### Calculated volume per atom and longitudinal speed of sound of crystals that contain strontium

The volume per atom and longitudinal speed of sound shown below were not measured but calculated, with MACE-MPA-0 in MACE, for 14 crystals that contain strontium.

```
crystal      structure  volume per atom (Å³)  longitudinal speed of sound (km/s)
BaSr3Hg2Bi4         Cm                 37.86                                2.37
Ba3SrI4O2           Cm                 36.20                                2.69
SrBr2         fluorite                 34.33                                3.12
SrEuGa8           C2/m                 21.34                                3.36
Sr4Te3S          Pm-3m                 35.62                                3.88
BaSrCa2Sb2O       Imm2                 29.99                                3.89
Sr6GeSnO2         Imm2                 26.64                                4.39
SrCaFe4As4        Cmmm                 17.41                                4.60
Sr3Cd2O5          Immm                 16.66                                4.75
BaSrAl7Ga           Cm                 22.71                                5.11
Sr2HfFeO6        Fm-3m                 13.06                                5.41
SrAl2PbO6       P4/mmm                 11.34                                5.65
Sr3Nb2SnO9      P4/mmm                 13.75                                6.54
Sr2VAsO6        P4/mmm                 12.18                                6.72
```

Of all the crystals listed, BaSr3Hg2Bi4 has the largest volume per atom (37.86 Å³) and SrAl2PbO6 the smallest (11.34 Å³). The longitudinal speed of sound and the volume per atom generally move in opposite directions here: where the longitudinal speed of sound is higher, the volume per atom is usually smaller.

Not every pair follows the trend, however. BaSrCa2Sb2O has a higher longitudinal speed of sound than SrEuGa8, with 3.89 km/s compared with 3.36 km/s, but its volume per atom of 29.99 Å³ is larger than the 21.34 Å³ of SrEuGa8. Likewise, BaSrAl7Ga and SrCaFe4As4 do not follow the pattern. With 5.11 km/s, BaSrAl7Ga has the higher longitudinal speed of sound, compared with 4.60 km/s for SrCaFe4As4, and yet the volume per atom of BaSrAl7Ga, which is 22.71 Å³, is larger than that of SrCaFe4As4, which is 17.41 Å³. Among the crystals listed, 4 contain barium. Their volume per atom averages 31.69 Å³, compared with 20.23 Å³ for the others. Keep in mind that this kind of calculation does not show whether all of these crystals can be made. Some of them are known only from theory.